## Crystals that contain germanium: mean nearest-neighbour distance and elastic constant C12

The table below lists the mean nearest-neighbour distance and elastic constant C12 of 14 crystals that contain germanium, which we calculate with PBEsol in the unnamed plane-wave code.

```
crystal       structure  mean nearest-neighbour distance (Å)  C12 (GPa)
TiVGe            P4/nmm                                2.554      196.7
Zn2SiGeP4           I-4                                2.288       61.6
Pd2SiGe          P4/mmm                                2.661      128.1
TiNiGe            P-62m                                2.448      118.7
NiPd2IrGe2       P4/nmm                                2.418      165.6
Ti2Pt2SiGe        P-4m2                                2.538       98.0
WGe2             I4/mmm                                2.675      131.4
Mn3Ge2Pb         P6/mmm                                2.503       87.7
Hf2SiGeSe2        P-4m2                                2.685       76.2
Ru4Si3Ge             R3                                2.395      153.2
Ta2NbGe3          P-3m1                                2.597       91.7
SrGa2Ge2O8          P-3                                1.812       79.0
GeSn        zinc blende                                2.648       37.6
Ge11Sn             P3m1                                2.477       41.0
```

For elastic constant C12, the values run between 37.6 GPa for GeSn and 196.7 GPa for TiVGe. Across the table, elastic constant C12 and mean nearest-neighbour distance vary without a clear pattern between them. For the 3 crystals that contain titanium, the mean elastic constant C12 is 137.8 GPa. For all others it is 95.7 GPa.